The table below lists the band gap, volume per atom and maximum zone-centre phonon frequency without LO shift of 6 crystals that contain fluorine, calculated with rSCAN in VASP 6.6.1. Keep in mind that the mean atomic mass comes straight from the formula, not from the calculations.

```
crystal,structure,mean atomic mass (u),band gap (eV),volume per atom (Å³),"max. phonon at Γ, no LO shift (cm⁻¹)"
CaF2,fluorite,26.0,8.0,13.4,332
MgF2,fluorite,20.8,7.4,9.8,418
KF,rock salt,29.0,6.9,18.6,200
HfNF,half-Heusler,70.5,4.4,11.1,560
ZrNF,half-Heusler,41.4,3.6,11.5,530
TiNF,half-Heusler,27.0,1.9,9.7,545
```

In general, where the maximum zone-centre phonon frequency without LO shift is higher, the band gap is smaller, with some exceptions. CaF2 and KF go against this: CaF2 has a maximum zone-centre phonon frequency without LO shift of 332 cm⁻¹ and KF one of 200 cm⁻¹, but the band gap is 8.0 eV for CaF2 and 6.9 eV for KF, so that of CaF2 is larger. The largest band gap belongs to CaF2, and the smallest to TiNF. In the series TiNF 1.9 eV, ZrNF 3.6 eV, HfNF 4.4 eV, only one element changes, moving down its group, and the band gap goes up at every step. Splitting the table helps here: 3 crystals contain nitrogen, with a mean band gap of 3.3 eV, against 7.4 eV for the others.